Using SIESTA with LDA, we computed the electron affinity, minimum direct gap and ionisation energy of 12 films with (11-20) faces. The table gives the values. We did not relax the structures again. They had been relaxed earlier with PBE.

| crystal | crystal structure | film | electron affinity (eV) | minimum direct gap (eV) | ionisation energy (eV) |
|---|---|---|---|---|---|
| Si3Sn(11-20) | P3m1 | 8.1 Å, H-capped | 3.384 | 1.9 | 4.840 |
| MgZnO2(11-20) | R-3m | 7.6 Å | 3.983 | 0.9 | 4.846 |
| Ga2SbAs(11-20) | R3m | 8.5 Å | 4.090 | 0.8 | 4.861 |
| GaInBAs3(11-20) | P3m1 | 7.9 Å | 4.275 | 1.0 | 4.991 |
| GaIn2SbAs2(11-20) | P3m1 | 6.6 Å | 4.558 | 0.6 | 5.040 |
| GaInAs2(11-20) | R3m | 6.3 Å | 4.716 | 0.7 | 5.157 |
| AlGa2As3(11-20) | P3m1 | 10.2 Å | 4.340 | 1.1 | 5.165 |
| Al3GaSb3As(11-20) | R3m | 4.3 Å | 3.721 | 1.5 | 5.240 |
| Ga3SbAsP(11-20) | P3m1 | 4.1 Å | 3.828 | 1.7 | 5.289 |
| Ga2In3AsP4(11-20) | R3m | 6.2 Å | 4.737 | 0.7 | 5.321 |
| AlGaInP3(11-20) | P3m1 | 8.0 Å | 4.220 | 1.5 | 5.555 |
| YAgF4(11-20) | R-3m | 4.0 Å | 4.069 | 2.9 | 6.900 |

- There was a general trend in the table for the minimum direct gap to be smaller when the electron affinity was larger.
- Comparing AlGa2As3(11-20) with Ga2SbAs(11-20) gave an exception. AlGa2As3(11-20) had a larger electron affinity, 4.340 eV against 4.090 eV, and still a minimum direct gap that was larger, 1.1 eV against 0.8 eV.
- Taking only the 9 crystals that contain gallium gave a mean minimum direct gap of 1.1 eV. The other crystals averaged 1.9 eV.